This table lists the maximum gap near the Fermi level and substitution energy of 12 antimony-doped crystals. The values were calculated with PBEsol in SIESTA.

\begin{tabular}{lrrrr}
\hline
crystal & crystal structure & defect & max. gap near the Fermi level (eV) & substitution energy (eV) \\
\hline
SiO2 & P2\_1 & Sb-doped, cell of 36 atoms & 3.2 & 6.35 \\
SnO2 & – & Sb-doped, sheet, cell of 36 atoms & 2.2 & 1.74 \\
HfGeO4 & Cmmm & Sb-doped, −0.8\% biaxial strain in the (010) plane, cell of 24 atoms & 1.4 & 2.29 \\
Si3Ge3N8 & P-6 & Sb-doped, cell of 28 atoms & 1.3 & 6.60 \\
TaCu3Se4 & P-43m & Sb-doped, cell of 32 atoms & 1.3 & 2.16 \\
HfSi2SnO8 & I-4m2 & Sb-doped, cell of 36 atoms & 1.1 & 6.97 \\
Zn2BeHgTe4 & Pmm2 & Sb-doped, cell of 32 atoms & 0.9 & 0.99 \\
Pb5Te2Se2S & R3m & Sb-doped, cell of 30 atoms & 0.3 & 1.44 \\
CdPb3Te4 & R-3m & Sb-doped, cell of 32 atoms & 0.3 & 0.80 \\
Mg2Ge & antifluorite & Sb-doped, cell of 24 atoms & 0.2 & 0.30 \\
Cd2SnO4 & Pbam & Sb-doped, cell of 28 atoms & 0.2 & 1.16 \\
ZnCdSnO4 & Imma & Sb-doped, cell of 28 atoms & 0.2 & 1.52 \\
\hline
\end{tabular}

Of all crystals in the table, Sb-doped HfSi2SnO8 has the highest substitution energy, at 6.97 eV. Sb-doped Mg2Ge has the lowest substitution energy, at 0.30 eV. When the substitution energy is higher, the maximum gap near the Fermi level is usually larger too. One exception can be seen when Sb-doped HfSi2SnO8 is compared with Sb-doped SnO2. Sb-doped HfSi2SnO8 has the higher substitution energy, 6.97 eV against 1.74 eV. But its maximum gap near the Fermi level is smaller, 1.1 eV against 2.2 eV. Of the crystals in the table, 3 contain silicon. Their mean substitution energy is 6.64 eV. The mean substitution energy of all others is 1.38 eV.